Density of states near the Fermi level and formation energy of crystals of three elements

The table below lists the density of states near the Fermi level and formation energy of 19 crystals of three elements, all calculated with PBE in Quantum ESPRESSO.

| crystal | structure | DOS within 0.2 eV of the Fermi level (states/eV per atom) | formation energy (eV/atom) |
|---|---|---|---|
| TiNbN2 | P4/mmm | 0.48 | −1.367 |
| TiNb3N4 | Imm2 | 0.44 | −1.227 |
| Zr2InSe3 | P-3m1 | 0.59 | −1.009 |
| TaCrN2 | Imm2 | 0.58 | −0.794 |
| Na2SeO | P4/mmm | 0.70 | −0.784 |
| Ti3WSi4 | Pm | 0.58 | −0.576 |
| NbV2Si6 | C222 | 0.51 | −0.487 |
| InPd4Ge | P-6m2 | 0.45 | −0.426 |
| TiVSi4 | Amm2 | 0.53 | −0.421 |
| TaReSi4 | C2/m | 0.20 | −0.382 |
| Al6NiPt | P-6m2 | 0.49 | −0.372 |
| IrRuSi4 | P4/mmm | 0.59 | −0.356 |
| Fe2Co3Ni3 | Pmmm | 0.85 | −0.049 |
| Zn4P2S | P4/mmm | 0.29 | −0.016 |
| GaFe2N3 | Imm2 | 0.57 | −0.011 |
| CoAuGe2 | Pmn2_1 | 0.42 | 0.028 |
| AgPtRh3 | R3m | 1.54 | 0.099 |
| Zn2InN | Cmcm | 0.23 | 0.212 |
| InBAs2 | P3m1 | 0.17 | 0.276 |

In this table, formation energy and density of states near the Fermi level show no clear relation to each other. For formation energy, the extremes are InBAs2 (0.276 eV/atom), with the highest value, and TiNbN2 (−1.367 eV/atom), with the lowest value.